With PBEsol in GPAW 26.7.0, the effective electron mass and band gap were calculated for 11 crystals of space group Cm. The table collects the results. The column for mean atomic mass comes straight from the formula of each crystal, not from the calculations.

| crystal | mean atomic mass (u) | electron mass (mₑ) | band gap (eV) |
|---|---|---|---|
| Al3In3As5P | 69 | 0.061 | 0.720 |
| Al2GaIn2Sb5 | 96 | 0.030 | 0.409 |
| YAs3O8 | 37 | 1.698 | 1.252 |
| MgZn2CdSe2S2 | 61 | 0.140 | 1.561 |
| CsK3Se6 | 72 | 0.535 | 0.707 |
| Cd7HgSe8 | 101 | 0.037 | 0.325 |
| ScGa3O6 | 35 | 0.293 | 2.627 |
| Al2Ga5InAs8 | 70 | 0.044 | 0.388 |
| MgTiO3 | 24 | 2.830 | 2.551 |
| Zn6TeSe3S2 | 68 | 0.109 | 1.067 |
| NaLiY2S4 | 42 | 0.470 | 1.567 |

Of all entries, ScGa3O6 has the largest band gap (2.627 eV) and Cd7HgSe8 the smallest (0.325 eV). Sorting by band gap brings out a trend: the mean atomic mass is mostly lower where the band gap is larger, even if not in every case.

Not every pair follows this. Al2GaIn2Sb5 has a larger band gap than Al2Ga5InAs8, 0.409 eV against 0.388 eV, yet its mean atomic mass is higher: 96 u against 70 u. For the crystals that contain oxygen, 3 in number, the mean band gap is 2.143 eV. The rest come to 0.843 eV.